**Table of longitudinal speed of sound and maximum zone-centre phonon frequency without LO shift for crystals of three elements**

The data cover 9 crystals of three elements. For each one the table gives the longitudinal speed of sound and maximum zone-centre phonon frequency without LO shift. We calculated them with SevenNet-l3i5, using SevenNet.

| crystal | longitudinal speed of sound (km/s) | max. phonon at Γ, no LO shift (cm⁻¹) |
|---|---|---|
| YNbO4 (Imm2) | 6.3 | 853.76 |
| AlNi2Cu (P4/mmm) | 5.8 | 317.30 |
| NbGaO4 (P2/c) | 6.9 | 775.26 |
| Zr3SiC4 (P-43m) | 6.3 | 734.17 |
| In2Ni3Bi2 (C2/m) | 3.5 | 195.14 |
| Ni2AuSn (Ama2) | 3.6 | 193.80 |
| TaNbO4 (P2_1/c) | 6.5 | 643.80 |
| Si7Ge3Pb2 (Cm) | 4.2 | 460.60 |
| Mg6ZnO7 (C2/m) | 8.2 | 590.90 |

As a rule of thumb, a higher longitudinal speed of sound comes with a higher maximum zone-centre phonon frequency without LO shift in this table. Some crystals do not follow it. One exception is Mg6ZnO7. It has a higher longitudinal speed of sound than YNbO4 (8.2 km/s against 6.3 km/s), but its maximum zone-centre phonon frequency without LO shift is lower (590.90 cm⁻¹ against 853.76 cm⁻¹).